The values of elastic constant C44, elastic constant C12, density and formation energy below were calculated, not measured. They cover 8 crystals that contain indium and were obtained with MACE-MPA-0+D3(BJ) in MACE.

| crystal | structure | C44 (GPa) | C12 (GPa) | density (g/cm³) | formation energy (eV/atom) |
|---|---|---|---|---|---|
| In2CdO4 | spinel | 60 | 115.1 | 6.793 | -1.67 |
| Y2AlInN4 | R3m | 88 | 137.7 | 6.239 | -1.10 |
| NaLiIn2Se4 | I-4 | 17 | 26.7 | 4.293 | -0.84 |
| In2SeS | P-6m2 | 14 | 28.6 | 4.920 | -0.55 |
| InAs | zinc blende | 31 | 51.0 | 5.481 | -0.18 |
| InP | zinc blende | 40 | 60.8 | 4.662 | -0.18 |
| Al4InSb4P | I-4 | 35 | 43.0 | 4.455 | -0.14 |
| NbInC2 | P6_3mc | 26 | 91.5 | 6.246 | 0.59 |

The elastic constant C44 and the elastic constant C12 tend to rise together. Al4InSb4P and NbInC2 go against the tendency. The elastic constant C44 is higher for Al4InSb4P, at 35 GPa against 26 GPa. Its elastic constant C12 is still lower, at 43.0 GPa against 91.5 GPa. For the elastic constant C44, In2SeS marks the low end of the table and Y2AlInN4 the high end.